# Computed density and volume per atom in crystals that contain lead

Calculations with r2SCAN+SOC in VASP 6.6.1 give the density and volume per atom of the 17 crystals that contain lead listed here. The mean atomic mass in the table is not a result of the calculations but follows directly from the chemical formula.

```
crystal            structure  mean atomic mass (u)  density (g/cm³)  volume per atom (Å³)
PbS              zinc blende                119.63            5.542                 35.84
GePb             zinc blende                139.91            7.210                 32.23
PbTe               CsCl type                167.40            8.815                 31.53
PbSe               rock salt                143.09            8.146                 29.17
YPb3              Cu3Au type                177.63           10.269                 28.72
Pb2SeS                P4/mmm                131.36            7.846                 27.80
Sn3PbSe4               Pm-3m                109.90            6.621                 27.56
SnPb4Se2S3            I4/mmm                120.16            7.353                 27.14
Sn3PbSe3S             P4/mmm                104.04            6.420                 26.91
Mg2Pb           antifluorite                 85.27            5.368                 26.38
PbS                rock salt                119.63            7.537                 26.36
Sn3PbSe2S2            P4/mmm                 98.17            6.203                 26.28
Sn3PbSeS3             P4/mmm                 92.31            5.992                 25.58
Sn3PbS4                Pm-3m                 86.45            5.774                 24.86
ZnPb3S4                 R-3m                101.90            7.177                 23.58
HfPbO3      cubic perovskite                 86.74           10.367                 13.89
PbTiO3      cubic perovskite                 60.61            8.305                 12.12
```

- The mean atomic mass generally follows the volume per atom. A larger volume per atom usually comes with a higher mean atomic mass, though not in every case.
- The trend does not hold everywhere. Compared with ZnPb3S4, Mg2Pb has a larger volume per atom (26.38 Å³ against 23.58 Å³), but its mean atomic mass is lower (85.27 u against 101.90 u).
- Likewise, the mean atomic mass of PbS (zinc blende) is lower than that of YPb3 (119.63 u and 177.63 u), even though PbS (zinc blende) has a larger volume per atom (35.84 Å³ and 28.72 Å³).